Computed density of states near the Fermi level, volume per atom, Young's modulus and maximum zone-centre phonon frequency without LO shift for a set of crystals that contain nickel

The table below lists the density of states near the Fermi level, volume per atom, Young's modulus and maximum zone-centre phonon frequency without LO shift of 9 crystals that contain nickel, all calculated with r2SCAN in VASP.

| crystal | DOS within 0.2 eV of the Fermi level (states/eV per atom) | volume per atom (Å³) | Young's modulus (GPa) | max. phonon at Γ, no LO shift (cm⁻¹) |
|---|---|---|---|---|
| InNiBi (half-Heusler) | 0.394 | 21.7 | 77.4 | 141.04 |
| InNiSb (half-Heusler) | 0.345 | 20.1 | 99.0 | 158.68 |
| YNi2 (cubic Laves) | 0.489 | 15.1 | 131.0 | 251.70 |
| VNiSi (half-Heusler) | 1.111 | 13.5 | 172.9 | 331.42 |
| Ni3Sb (Cu3Au type) | 0.844 | 12.6 | 178.4 | 249.34 |
| CoNi3 (Cu3Au type) | 1.448 | 10.6 | 194.9 | 284.48 |
| NiPd (P4/mmm) | 1.287 | 12.9 | 205.1 | 249.10 |
| NiSi (Pmmn) | 0.257 | 11.3 | 205.2 | 422.24 |
| VNi2 (Immm) | 0.828 | 11.1 | 240.7 | 280.48 |

Of the crystals in the table, VNi2 has the highest Young's modulus, at 240.7 GPa, and InNiBi the lowest, at 77.4 GPa. There is a general tendency for the volume per atom to be smaller where the Young's modulus is higher. One exception is NiSi: its Young's modulus of 205.2 GPa is higher than that of CoNi3 (194.9 GPa), but its volume per atom, 11.3 Å³, is larger than the 10.6 Å³ of CoNi3.